**Calculated longitudinal speed of sound and transverse speed of sound of crystals that contain niobium**

For 8 crystals that contain niobium, the table shows the longitudinal speed of sound and transverse speed of sound. These were obtained from PET-OMat-S calculations in UPET 0.3.1. The mean atomic mass is not a result of the calculations. It follows from the formula.

| crystal | longitudinal speed of sound (km/s) | mean atomic mass (u) | transverse speed of sound (km/s) |
|---|---|---|---|
| Nb4C5 (I4/m) | 8.150 | 48 | 4.766 |
| NbW2Si6 (C222) | 6.766 | 70 | 4.017 |
| TaNbP2 (P-6m2) | 6.384 | 84 | 3.726 |
| NbCo2Ni (Pmm2) | 5.703 | 67 | 3.060 |
| ZrTiNb2B8 (Cmmm) | 9.376 | 34 | 5.970 |
| NbW2CN2 (P3m1) | 6.831 | 83 | 3.904 |
| Nb5MnGe2 (P-4m2) | 5.547 | 83 | 2.923 |
| TaNb2W5C6 (Pm) | 5.924 | 97 | 3.060 |

Most crystals with a higher transverse speed of sound also have a higher longitudinal speed of sound. The rule is not strict. NbW2Si6 does not fit the pattern when set beside NbW2CN2. Its transverse speed of sound is higher (4.017 km/s against 3.904 km/s). Its longitudinal speed of sound is lower (6.766 km/s against 6.831 km/s). The transverse speed of sound is highest for ZrTiNb2B8, with 5.970 km/s. It is lowest for Nb5MnGe2, with 2.923 km/s.